For 9 point defects in crystals that contain silicon, the maximum shift of a host atom and outward shift of the neighbours shown below come from calculations with PBEsol, run in VASP 6.6.1.

| crystal | crystal structure | defect | max. shift of a host atom (Å) | mean outward shift of neighbours (Å) |
|---|---|---|---|---|
| PtIrSi2 | P2_1/m | Pt-on-Ir antisite, cell of 32 atoms | 0.057 | 0.02 |
| Co4Si3Ge | R3 | Si-on-Co antisite (next to 6 Co, 1 Ge and 6 Si), cell of 32 atoms | 0.180 | 0.02 |
| YPt2Si2 | P4/nmm | Pt vacancy (5-fold site), cell of 29 atoms | 0.302 | −0.27 |
| Pt2MoSi3 | Pmc2_1 | Pt vacancy (5-fold site), cell of 23 atoms | 0.198 | −0.10 |
| SiGe3 | R-3m | Ge vacancy (site 3 of 3), cell of 31 atoms | 0.422 | −0.35 |
| SiC | Imm2 | C vacancy, −3% biaxial strain in the (110) plane, cell of 31 atoms | 0.139 | −0.06 |
| PdPtSi | Amm2 | Pd-on-Pt antisite (4-fold site), cell of 36 atoms | 0.044 | 0.01 |
| W2MoSi6 | C222 | Si-on-W antisite, cell of 36 atoms | 0.072 | −0.02 |
| CrSi2 | P6_222 | Si vacancy, cell of 26 atoms | 0.206 | −0.05 |

- The Ge vacancy in SiGe3 tops the list for maximum shift of a host atom with 0.422 Å, while the Pd-on-Pt antisite in PdPtSi comes last with 0.044 Å.
- By and large, the larger the outward shift of the neighbours, the smaller the maximum shift of a host atom.
- The tendency has exceptions, among them the Si-on-Co antisite in Co4Si3Ge and the Si-on-W antisite in W2MoSi6. Although the outward shift of the neighbours of the Si-on-Co antisite in Co4Si3Ge is larger, at 0.02 Å against −0.02 Å, its maximum shift of a host atom is larger: 0.180 Å against 0.072 Å.